Computed values of shear modulus, refractive index and volume per atom, crystals that contain strontium

We ran LDA calculations in VASP 6.6.1 for 13 crystals that contain strontium. The table gives the resulting shear modulus, refractive index and volume per atom for each of them.

| crystal | structure | shear modulus (GPa) | long-wavelength refractive index | volume per atom (Å³) |
|---|---|---|---|---|
| SrTiO3 | cubic perovskite | 125.2 | 2.524 | 11.52 |
| SrMgO2 | R-3m | 65.2 | 1.955 | 12.54 |
| Sr2HfTiO6 | P4mm | 97.5 | 2.239 | 12.54 |
| BaSrTiSnO6 | Pmm2 | 98.6 | 2.230 | 12.74 |
| BaSrZrTiO6 | F-43m | 106.7 | 2.348 | 12.97 |
| BaSrZrTiO6 | Pmm2 | 90.4 | 2.289 | 13.11 |
| SrZrO3 | cubic perovskite | 98.6 | 2.151 | 13.81 |
| SrZr2PbO6 | Fm-3m | 91.8 | 2.405 | 13.87 |
| SrZr2PbO6 | Pmm2 | 63.3 | 2.296 | 13.98 |
| Sr2ZrPbO6 | P4/mmm | 79.8 | 2.191 | 14.21 |
| SrCaO2 | R-3m | 72.3 | 1.979 | 14.72 |
| SrCaS2 | R-3m | 40.2 | 2.284 | 23.71 |
| SrSe | rock salt | 31.4 | 2.359 | 28.86 |

The volume per atom and the shear modulus tend to move in opposite directions: where the volume per atom is larger, the shear modulus is usually lower. An exception: SrZrO3 has a volume per atom of 13.81 Å³ and SrMgO2 one of 12.54 Å³, so the volume per atom of SrZrO3 is larger. Even so, the shear modulus of SrZrO3 (98.6 GPa) is higher than that of SrMgO2 (65.2 GPa).